Densities of states near the Fermi level across crystals that contain gold

CP2K calculations at the PBEsol level gave the densities of states near the Fermi level of the 20 crystals that contain gold listed here. Before these calculations, each structure was relaxed with r2SCAN. No calculation enters the mean atomic mass, which follows from the formula.

| crystal | structure | DOS within 0.2 eV of the Fermi level (states/eV per atom) | mean atomic mass (u) |
|---|---|---|---|
| Au4IN | I-4m2 | 0.187 | 155 |
| InAuO2 | R-3m | 0.202 | 86 |
| LiAu3 | I4/mmm | 0.224 | 149 |
| Al3AuRu2 | P4/mmm | 0.231 | 80 |
| AuO | C2/c | 0.242 | 106 |
| Ga2Au | antifluorite | 0.310 | 112 |
| In2Ag2Au3Si3 | Pm | 0.342 | 112 |
| Au3Pd | I4/mmm | 0.343 | 174 |
| Y5AuTe4 | I4/m | 0.386 | 115 |
| In2AuSn2 | C222 | 0.392 | 133 |
| In2AgAu | P3m1 | 0.412 | 134 |
| AuSn4 | Ccce | 0.425 | 134 |
| CuAuBr2 | R-3m | 0.427 | 105 |
| CuAuSnBi | P3m1 | 0.442 | 147 |
| AuSn2Bi2 | C222 | 0.515 | 170 |
| AuPd2Te6 | P-31m | 0.537 | 131 |
| Zr4AgAu | P4/mmm | 0.600 | 112 |
| Nb8Au | I4/mmm | 0.869 | 104 |
| Au4W | I4/m | 0.957 | 194 |
| Nb6AuPt | Pm-3 | 1.188 | 119 |

Mean atomic mass and density of states near the Fermi level show no clear relation in this table. CuAuBr2 and Nb8Au have nearly the same mean atomic mass (105 u and 104 u) but clearly different density of states near the Fermi level: 0.427 states/eV per atom against 0.869 states/eV per atom. Nb6AuPt has the highest density of states near the Fermi level in the table (1.188 states/eV per atom), and Au4IN has the lowest (0.187 states/eV per atom).